### Crystals that contain indium and their longitudinal speed of sound, shear modulus and elastic constant C12

We calculated the longitudinal speed of sound, shear modulus and elastic constant C12 of 9 crystals that contain indium. The method was AM05. The calculations ran in SIESTA 5.4.2. The mean atomic mass was not calculated. It is taken from the formula.

| crystal | structure | longitudinal speed of sound (km/s) | shear modulus (GPa) | mean atomic mass (u) | C12 (GPa) |
|---|---|---|---|---|---|
| AlInO3 | R3m | 7.3 | 86.17 | 38 | 145 |
| MgIn2O4 | spinel | 6.0 | 56.48 | 45 | 103 |
| InN | rock salt | 6.0 | 102.07 | 64 | 112 |
| AlGaIn2As4 | P-42m | 4.6 | 33.39 | 78 | 45 |
| NaIn3 | Cu3Au type | 2.8 | 12.80 | 92 | 24 |
| InAs | zinc blende | 4.0 | 26.50 | 95 | 42 |
| InCd2AgSe4 | I-42m | 3.6 | 14.55 | 95 | 49 |
| InAg3 | Cu3Au type | 3.6 | 26.88 | 110 | 89 |
| CaIn2Te4 | I-4 | 2.4 | 6.96 | 111 | 19 |

The shear modulus ranges from 6.96 GPa for CaIn2Te4 to 102.07 GPa for InN. As a rule, a higher shear modulus goes with a higher longitudinal speed of sound in this table. An exception is InN. Its shear modulus of 102.07 GPa is higher than the 86.17 GPa of AlInO3. Its longitudinal speed of sound of 6.0 km/s is lower than the 7.3 km/s of AlInO3.